Results for crystals of space group Imm2 that contain lead: formation energy and net spin moment per atom

The table below lists the formation energy and net spin moment per atom of 10 crystals of space group Imm2 that contain lead. I calculated all values with PBE in VASP 6.6.1.

| crystal | formation energy (eV/atom) | net moment per atom (μB) |
|---|---|---|
| Cr4CoRu3Pb4 | 0.499 | 0.239 |
| Mn9Pd2Pb | 0.158 | 0.000 |
| Al2GaNi2Pb5 | 0.067 | 0.000 |
| CaMnPb | -0.072 | 0.000 |
| Ca3FeCu2Pb3 | -0.191 | 0.000 |
| Ca3Co3Sn2Pb | -0.193 | 0.066 |
| BaMnPbBi | -0.230 | 0.018 |
| BaRu2PbO6 | -1.350 | 0.381 |
| CaRu2PbO6 | -1.388 | 0.315 |
| SrRu2PbO6 | -1.390 | 0.369 |

In most cases, the crystal with the higher formation energy has the smaller net spin moment per atom. I note an exception in Cr4CoRu3Pb4 and Ca3FeCu2Pb3: Cr4CoRu3Pb4 has the higher formation energy (0.499 eV/atom, against -0.191 eV/atom for Ca3FeCu2Pb3), while its net spin moment per atom of 0.239 μB is larger than the 0.000 μB of Ca3FeCu2Pb3. The 4 crystals that contain ruthenium have a mean net spin moment per atom of 0.326 μB. For the others the mean is 0.014 μB.